### Table of elastic constant C11, shear modulus and basal-plane phonon-limited resistivity at 300 K for crystals of space group P4/mmm

Below are 9 crystals of space group P4/mmm with their elastic constant C11, shear modulus and basal-plane phonon-limited resistivity at 300 K, each calculated with PBEsol using the unnamed code.

```
crystal   C11 (GPa)  shear modulus (GPa)  basal-plane phonon-limited resistivity at 300 K (μΩ cm)
Ti2Al5Mo     176.75                 67.3                                                     35.8
Ti2NbAl5     193.96                 82.0                                                     18.5
HfMoSi4      288.43                134.3                                                     17.0
InNiAu2      187.91                 34.1                                                     14.7
Ti5Ru3       376.40                 97.1                                                     12.2
ZrHfSiB      233.55                 72.6                                                     11.5
AlNi2Cu      277.28                 91.4                                                     10.8
ZrVB2        330.74                113.1                                                      9.6
Al4CuIr5     402.06                129.3                                                      5.8
```

The basal-plane phonon-limited resistivity at 300 K is highest for Ti2Al5Mo (35.8 μΩ cm) and lowest for Al4CuIr5 (5.8 μΩ cm). Basal-plane phonon-limited resistivity at 300 K and elastic constant C11 mostly move in opposite directions here. HfMoSi4 runs against this: its basal-plane phonon-limited resistivity at 300 K is higher than that of ZrHfSiB (17.0 μΩ cm against 11.5 μΩ cm), but its elastic constant C11 is higher (288.43 GPa against 233.55 GPa). Averaged over the 3 crystals that contain titanium, the basal-plane phonon-limited resistivity at 300 K is 22.2 μΩ cm. The remaining crystals average 11.6 μΩ cm.